Using VASP 6.6.1, the maximum gap near the Fermi level and maximum atomic spin moment of 8 point defects in crystals that contain oxygen were calculated with PBE. The results are set out in the table below. The geometries were not relaxed with the method used here but beforehand with PBEsol.

| crystal | crystal structure | defect | max. gap near the Fermi level (eV) | max. spin moment of an atom (μB) |
|---|---|---|---|---|
| MnSO4 | Cmcm | 4.17% N | 0.747 | 4.5 |
| CsNbWO6 | Imma | W vacancy, cell of 35 atoms | 2.122 | 0.6 |
| In2CdO4 | spinel | In vacancy, cell of 27 atoms | 0.897 | 0.4 |
| GeO2 | Pbcn | Ag-doped, cell of 24 atoms | 0.908 | 0.3 |
| AlPO4 | I-4 | Ge-doped, cell of 30 atoms | 3.174 | 0.3 |
| LaN3O6 | R3m | 16.7% C | 1.096 | 0.3 |
| SiO2 | I-4m2 | 20% Bi | 3.860 | 0.2 |
| Ba3Zr2O7 | I4/mmm | O vacancy (site 2 of 3), cell of 23 atoms | 2.542 | 0.0 |

- Looking down the column for maximum gap near the Fermi level, we find the largest value for SiO2 with 20% Bi (3.860 eV) and the smallest for MnSO4 with 4.17% N (0.747 eV).
- As a rule, though not always, the crystals whose maximum atomic spin moment is larger are those whose maximum gap near the Fermi level is smaller.
- An exception is the W vacancy in CsNbWO6: its maximum atomic spin moment is larger than that of Ag-doped GeO2 (0.6 μB against 0.3 μB), yet its maximum gap near the Fermi level is larger (2.122 eV against 0.908 eV).